Every value in the table below is a calculated one: the unnamed code was used with r2SCAN+rVV10 to obtain the volume per atom, band gap and density of 7 crystals of space group Pm that contain bismuth.

```
crystal       volume per atom (Å³)  band gap (eV)  density (g/cm³)
In4Ag3Bi                      23.4           0.00             8.80
Bi3SbTe6                      34.5           0.59             7.28
InBi2SbTe4S2                  30.7           0.74             6.64
In2Bi2Te3S3                   28.9           0.68             6.47
Ga2Bi2Te3S3                   26.9           0.22             6.41
Bi2Sb2Te3S3                   29.8           0.23             6.36
Y2Bi2Te3S3                    30.2           0.86             5.92
```

A larger volume per atom and a larger band gap tend to go together in these crystals, even if not every crystal fits the pattern. Not every pair follows this pattern. Compare Bi3SbTe6 and Y2Bi2Te3S3: Bi3SbTe6 has the larger volume per atom, 34.5 Å³ to 30.2 Å³, and still its band gap, 0.59 eV, is smaller than the 0.86 eV of Y2Bi2Te3S3.